Table of bulk modulus and lattice parameter a for crystals of space group Pm-3m that contain oxygen

The table below lists 9 crystals of space group Pm-3m that contain oxygen with their bulk modulus and lattice parameter a, all calculated with PBEsol in GPAW 26.7.0.

```json
[
  {"crystal": "Mg3CuO4", "bulk modulus (GPa)": 175.83, "a (Å)": 4.207},
  {"crystal": "Ca4SeO3", "bulk modulus (GPa)": 81.58, "a (Å)": 5.159},
  {"crystal": "Ca3GeO", "bulk modulus (GPa)": 63.01, "a (Å)": 4.681},
  {"crystal": "SnPb3O", "bulk modulus (GPa)": 61.54, "a (Å)": 4.991},
  {"crystal": "Ca3SnO", "bulk modulus (GPa)": 59.69, "a (Å)": 4.783},
  {"crystal": "Ca3PbO", "bulk modulus (GPa)": 57.08, "a (Å)": 4.806},
  {"crystal": "Sr3PbO", "bulk modulus (GPa)": 46.74, "a (Å)": 5.124},
  {"crystal": "Ba4Se3O", "bulk modulus (GPa)": 43.20, "a (Å)": 6.393},
  {"crystal": "K3AuO", "bulk modulus (GPa)": 20.80, "a (Å)": 5.194}
]
```

There is a general tendency for the bulk modulus to be lower in crystals whose lattice parameter a is larger. An exception appears with Ca4SeO3 and Ca3SnO. The bulk modulus of Ca4SeO3 is higher (81.58 GPa, against 59.69 GPa for Ca3SnO), even though Ca4SeO3 has the larger lattice parameter a (5.159 Å, against 4.783 Å). The series Ca3GeO 63.01 GPa, Ca3SnO 59.69 GPa, Ca3PbO 57.08 GPa changes only one element, taken from successive rows of one group. The bulk modulus drops at every step. Among these crystals, Mg3CuO4 has the highest bulk modulus, at 175.83 GPa, and K3AuO the lowest bulk modulus, at 20.80 GPa.